**Calculated c-axis product of resistivity and mean free path, Drude plasma energy, elastic constant C13 and maximum zone-centre phonon frequency without LO shift for crystals that contain copper**

Below are 8 crystals that contain copper with their c-axis product of resistivity and mean free path, Drude plasma energy, elastic constant C13 and maximum zone-centre phonon frequency without LO shift, all computed at the PBEsol level using the unnamed plane-wave code.

| crystal | structure | c-axis product of resistivity and mean free path (×10⁻¹⁶ Ω m²) | Drude plasma energy (eV) | C13 (GPa) | max. phonon at Γ, no LO shift (cm⁻¹) |
|---|---|---|---|---|---|
| AlCuPt2 | I-4m2 | 6.610 | 5.736 | 181.66 | 238.2 |
| Ti2CuRu | P4mm | 8.627 | 4.078 | 134.12 | 305.6 |
| Ta2CuRu | I4/mmm | 8.010 | 5.722 | 192.46 | 223.0 |
| Ti2AlCu | I4/mmm | 10.962 | 5.074 | 117.13 | 374.8 |
| Al2Ni3Cu | P4/mmm | 10.478 | 5.697 | 169.97 | 360.1 |
| Nb3Cu2 | I4/mmm | 13.950 | 5.091 | 124.83 | 254.0 |
| In2CuAu | P-3m1 | 8.564 | 8.133 | 73.11 | 208.7 |
| AlCuIrRu | P4mm | 21.195 | 4.333 | 211.71 | 337.2 |

Of all entries, Ti2AlCu has the highest maximum zone-centre phonon frequency without LO shift, at 374.8 cm⁻¹, and In2CuAu the lowest, at 208.7 cm⁻¹. Across the table, Drude plasma energy and maximum zone-centre phonon frequency without LO shift mostly move in opposite directions, a higher Drude plasma energy usually meaning a lower maximum zone-centre phonon frequency without LO shift.

Compare Ti2AlCu and Ti2CuRu: Ti2AlCu has the higher Drude plasma energy, 5.074 eV against 4.078 eV, yet its maximum zone-centre phonon frequency without LO shift of 374.8 cm⁻¹ is higher than the 305.6 cm⁻¹ found for Ti2CuRu. The Drude plasma energy of Ti2AlCu is 5.074 eV and that of Nb3Cu2 is 5.091 eV, nearly equal, but the maximum zone-centre phonon frequencies without LO shift differ clearly, 374.8 cm⁻¹ versus 254.0 cm⁻¹. Taken as a group, the 4 crystals that contain aluminium have a mean maximum zone-centre phonon frequency without LO shift of 327.6 cm⁻¹, while the others have one of 247.8 cm⁻¹.